### Computed mean nearest-neighbour distance and minimum direct gap for sheets that contain sulfur

The table holds 10 sheets that contain sulfur. It lists their mean nearest-neighbour distance and minimum direct gap. VASP was used to compute these with PBEsol.

| crystal | mean nearest-neighbour distance (Å) | minimum direct gap (eV) |
|---|---|---|
| Bi3SbS6 | 2.710 | 1.16 |
| SnBiSbS4 | 2.756 | 0.83 |
| Sb2As2Te3S3 | 2.665 | 0.27 |
| AlPS4 | 2.103 | 2.20 |
| VReSe2S2 | 2.378 | 1.31 |
| Hf2Sn2Se5S3 | 2.596 | 1.17 |
| Al6Se5S | 2.404 | 1.99 |
| CdSnSb2S6 | 2.453 | 1.19 |
| ZnBi2S4 | 2.643 | 1.43 |
| Hf4TiSnS12 | 2.492 | 0.44 |

The mean nearest-neighbour distance mostly falls as the minimum direct gap grows. A few crystals may break this pattern. Compare Bi3SbS6 with Hf4TiSnS12. The minimum direct gap is larger for Bi3SbS6, at 1.16 eV against 0.44 eV. The mean nearest-neighbour distance of Bi3SbS6, 2.710 Å, is nevertheless larger than that of Hf4TiSnS12, 2.492 Å. The minimum direct gap ranges from 0.27 eV to 2.20 eV. The low end is Sb2As2Te3S3. The high end is AlPS4.